Selected crystals that contain gallium and their calculated minimum direct gaps

Listed below are 16 crystals that contain gallium together with their minimum direct gaps. These quantities were computed with PW91, and the calculations were run in GPAW 26.7.0. Prior to these calculations, the structures were relaxed with PBEsol. The mean atomic mass requires no calculation of the crystal, since it is fixed by the chemical formula.

| crystal | structure | minimum direct gap (eV) | mean atomic mass (u) |
|---|---|---|---|
| GaPO4 | I-4 | 5.15 | 27.45 |
| AlGaO3 | R3c | 4.07 | 28.94 |
| ScGaO3 | R3c | 4.02 | 32.54 |
| TaGaO4 | I4_1/amd | 3.80 | 52.44 |
| SrLaGaO4 | I4mm | 3.60 | 51.46 |
| Sc2GaInO6 | R3 | 3.49 | 37.04 |
| Ga2SiGeO7 | Cm | 3.19 | 32.01 |
| AlGaO3 | R-3c | 3.08 | 28.94 |
| GaAlN2 | Pm | 2.40 | 31.18 |
| AlGaBi2O6 | P-6m2 | 1.70 | 61.07 |
| Ga2InN3 | Cmc2_1 | 1.10 | 49.38 |
| Ga2AsP | R3m | 1.02 | 61.34 |
| Sr3GaN3 | P6_3/m | 0.73 | 53.51 |
| AlGa4Sb5 | I-4 | 0.33 | 91.47 |
| AlGaSbAs | Pmm2 | 0.33 | 73.35 |
| GaCuSe2 | I-42d | 0.15 | 72.80 |

The minimum direct gap and the mean atomic mass vary largely in opposite directions: a larger minimum direct gap usually coincides with a lower mean atomic mass. One deviation concerns TaGaO4 and GaAlN2. The minimum direct gap is larger for TaGaO4, at 3.80 eV against 2.40 eV, but the mean atomic mass of TaGaO4, 52.44 u, is higher than that of GaAlN2, 31.18 u.